This table holds 11 crystals of space group I-4m2. The elastic constant C13, elastic constant C12, mean nearest-neighbour distance and elastic constant C11 shown for each were calculated with PET-OMat-S in UPET.

```
crystal,C13 (GPa),C12 (GPa),mean nearest-neighbour distance (Å),C11 (GPa)
Si5C,75.18,51,2.18,194.80
Er2H2C,35.39,22,2.19,83.14
Al3Ga2As4N,55.97,38,2.33,143.64
Al2GaP3,57.16,29,2.38,152.42
Al3As2P,52.83,28,2.44,135.45
Ga3As2P,44.66,21,2.45,125.92
BaNiCuAs2,47.96,22,2.62,110.17
In3As2P,39.21,20,2.64,94.36
SrNiAgAs2,54.18,45,2.71,108.49
Al3BiSb2,32.72,16,2.72,84.52
AlCuAg2,86.23,116,2.75,110.71
```

A higher elastic constant C11 tends to come with a higher elastic constant C13 here, although the pattern is not strict. Among the exceptions I count Al3Ga2As4N and AlCuAg2. Here the crystal with the higher elastic constant C11, Al3Ga2As4N (143.64 GPa against 110.71 GPa), has the lower elastic constant C13 (55.97 GPa against 86.23 GPa). Moving one element down its group gives Al3As2P 135.45 GPa, Ga3As2P 125.92 GPa, In3As2P 94.36 GPa. The elastic constant C11 decreases throughout.